## Calculated maximum atomic spin moment, formation energy and volume per atom for crystals of space group Cmmm

For 6 crystals of space group Cmmm, we calculated the maximum atomic spin moment, formation energy and volume per atom with PBE, using VASP 6.6.1. The results are collected in the table that follows.

```
crystal      max. spin moment of an atom (μB)  formation energy (eV/atom)  volume per atom (Å³)
Fe7Pt                                     2.7                       0.030                 12.34
Mg8Mn2Zn3C4                               2.5                       0.418                 14.23
Fe3Co                                     2.5                      -0.012                 11.50
Lu5Mn2C7                                  0.8                      -0.348                 12.84
La11In9Ni4                                0.0                      -0.514                 27.36
Y5Cr2B7                                   1.0                      -0.007                 15.76
```

Of all the crystals in the table, La11In9Ni4 has the largest volume per atom, at 27.36 Å³, and Fe3Co has the smallest, at 11.50 Å³. As a rule of thumb, the volume per atom runs against the maximum atomic spin moment here. A crystal whose maximum atomic spin moment is larger mostly has a volume per atom that is smaller. One exception is Fe7Pt. Its maximum atomic spin moment of 2.7 μB is larger than the 2.5 μB of Fe3Co, but its volume per atom, at 12.34 Å³, is larger than that of Fe3Co, at 11.50 Å³.